This table collects the density, density of states near the Fermi level and mean nearest-neighbour distance of 8 crystals of space group P3m1. The values come from PBE calculations carried out in VASP 6.6.1.

| crystal | density (g/cm³) | DOS within 0.2 eV of the Fermi level (states/eV per atom) | mean nearest-neighbour distance (Å) |
|---|---|---|---|
| TiW4CN4 | 13.66 | 0.5 | 2.18 |
| NiCu2Pt | 12.22 | 1.0 | 2.56 |
| Nb3W2Mo | 12.16 | 0.6 | 2.79 |
| Co2Pd2Te2SeS | 8.11 | 0.8 | 2.54 |
| SiGe3Pb2 | 6.23 | 0.2 | 2.63 |
| ZrTaNbS6 | 5.70 | 0.3 | 2.54 |
| BSbP2 | 4.12 | 0.3 | 2.17 |
| Si5Ge2C3 | 3.86 | 0.2 | 2.10 |

A higher density of states near the Fermi level generally goes with a higher density. Co2Pd2Te2SeS and TiW4CN4 depart from this. Co2Pd2Te2SeS has the higher density of states near the Fermi level (0.8 states/eV per atom against 0.5 states/eV per atom), yet its density is lower (8.11 g/cm³ against 13.66 g/cm³). The same holds for BSbP2 relative to SiGe3Pb2. At 0.3 states/eV per atom, its density of states near the Fermi level is higher than the 0.2 states/eV per atom of SiGe3Pb2, yet its density, 4.12 g/cm³, is lower than the 6.23 g/cm³ of SiGe3Pb2.